Calculated with PBEsol in the unnamed plane-wave code, the minimum direct gap, refractive index and minimum optical phonon frequency of 10 crystals that contain zirconium are collected in the table below.

| crystal | minimum direct gap (eV) | long-wavelength refractive index | min. optical phonon at Γ (cm⁻¹) |
|---|---|---|---|
| Cs2ZrBr6 (Fm-3m) | 2.742 | 1.9 | 28.17 |
| BaCaZr2O6 (Amm2) | 3.675 | 2.2 | −96.01 |
| ZrSiO4 (P2_1/c) | 2.741 | 2.2 | −101.94 |
| ZrO2 (Pbca) | 3.804 | 2.2 | 96.14 |
| Ba2ZrPbO6 (Fm-3m) | 2.406 | 2.3 | −104.08 |
| ZrHf3O8 (I-42m) | 4.394 | 2.3 | 66.71 |
| ZrHfO4 (I4_1/a) | 4.261 | 2.3 | 83.69 |
| ZrTiO4 (Pmma) | 2.218 | 2.3 | −156.14 |
| ZrTiO4 (I-4m2) | 2.544 | 2.4 | −143.77 |
| ZrTi3O8 (P2/m) | 2.043 | 2.7 | −118.95 |

The minimum optical phonon frequency ranges from −156.14 cm⁻¹ for ZrTiO4 (Pmma) to 96.14 cm⁻¹ for ZrO2. The minimum direct gap and the minimum optical phonon frequency mostly rise together across the table. Compare ZrHf3O8 with ZrO2: the minimum direct gap is 4.394 eV against 3.804 eV, while the minimum optical phonon frequency is 66.71 cm⁻¹ against 96.14 cm⁻¹, so ZrHf3O8 has the lower minimum optical phonon frequency despite the larger minimum direct gap. Cs2ZrBr6 and ZrSiO4 match closely in minimum direct gap (2.742 eV, 2.741 eV) yet not in minimum optical phonon frequency (28.17 cm⁻¹, −101.94 cm⁻¹). Phonon frequencies below zero in this table are imaginary frequencies and mark the structure as unstable in this form.